Calculations with PBEsol, carried out in Quantum ESPRESSO, yielded the defect formation energy and maximum shift of a host atom of the 13 point defects in crystals that contain silver shown in the table.

| crystal | crystal structure | defect | defect formation energy (eV) | max. shift of a host atom (Å) |
|---|---|---|---|---|
| BaAg5 | P6/mmm | Ag vacancy (6-fold site), cell of 35 atoms | 0.5 | 0.211 |
| MgCdAg2 | Heusler | Mg-on-Cd antisite, cell of 32 atoms | -0.2 | 0.033 |
| AgW3 | Cu3Au type | H interstitial, cell of 33 atoms | -0.1 | 0.052 |
| LaAgSO | P4/nmm | O vacancy, cell of 31 atoms | 6.0 | 0.168 |
| VTlAgF6 | F-43m | Tl vacancy, cell of 35 atoms | 0.9 | 0.155 |
| Ag3AsO4 | P-43n | O interstitial, cell of 33 atoms | 1.2 | 0.339 |
| InAgSe2 | P-4m2 | Ag-on-In antisite, cell of 32 atoms | 1.7 | 0.069 |
| Cu3Ag | Cu3Au type | Cu-on-Ag antisite, cell of 32 atoms | -0.3 | 0.055 |
| Ag2F | CdI2 type | Ag interstitial, cell of 28 atoms | 2.9 | 1.545 |
| CdAg | CsCl type | Ag vacancy, cell of 31 atoms | 0.5 | 0.112 |
| Ag | fcc | Ag interstitial, cell of 28 atoms | 5.1 | 0.396 |
| K2Ag2TeSe | P4mm | Ag interstitial, cell of 25 atoms | 1.7 | 0.943 |
| Li4AgF5 | C2/m | Li vacancy (6-fold site), cell of 29 atoms | 4.9 | 0.511 |

A general tendency is observed for the maximum shift of a host atom and the defect formation energy to rise together. The tendency is not followed by the Ag interstitial in K2Ag2TeSe and the O vacancy in LaAgSO. Although the maximum shift of a host atom of the Ag interstitial in K2Ag2TeSe is larger (0.943 Å against 0.168 Å), its defect formation energy is lower than that of the O vacancy in LaAgSO (1.7 eV against 6.0 eV). The Ag vacancy in BaAg5 and the Ag-on-In antisite in InAgSe2 constitute a further case that runs counter to the tendency. The maximum shift of a host atom is larger for the Ag vacancy in BaAg5, at 0.211 Å versus 0.069 Å, whereas the defect formation energy is lower for the Ag vacancy in BaAg5 (0.5 eV) than for the Ag-on-In antisite in InAgSe2 (1.7 eV).

Only neutral defects are considered, and the exchange of atoms is taken to be with the pure elements.